### Results for films with (0001) faces: surface energy and mean nearest-neighbour distance

The table lists 12 films with (0001) faces together with their surface energy and mean nearest-neighbour distance. All values were calculated with PET-MAD-S 1.6 in UPET.

```
crystal	crystal structure	film	surface energy (J/m²)	mean nearest-neighbour distance (Å)
Si3As3N(0001)	P6_3/m	5.7 Å	0.363	2.0616
Fe2S3(0001)	R-3c	9.1 Å	1.464	2.1590
VSi2(0001)	P6_422	8.4 Å	2.347	2.4581
Ru(0001)	hcp	10.7 Å	2.747	2.5962
Pd(0001)	P6_3/mmc	4.5 Å	1.605	2.7578
Te(0001)	P3_221	9.9 Å	0.429	2.7831
YGa3(0001)	P6_3/mmc	6.8 Å	0.940	2.7876
YAl3(0001)	P6_3/mmc	6.8 Å	1.238	2.8257
Ag(0001)	hcp	14.1 Å	0.898	2.9023
Zr(0001)	P6/mmm	8.3 Å	2.249	2.9673
Li(0001)	hcp	12.7 Å	0.514	3.0442
ThCd3(0001)	P6_3/mmc	9.8 Å	1.060	3.0663
```

Knowing the mean nearest-neighbour distance of a crystal here tells us little about its surface energy. The two are not clearly related.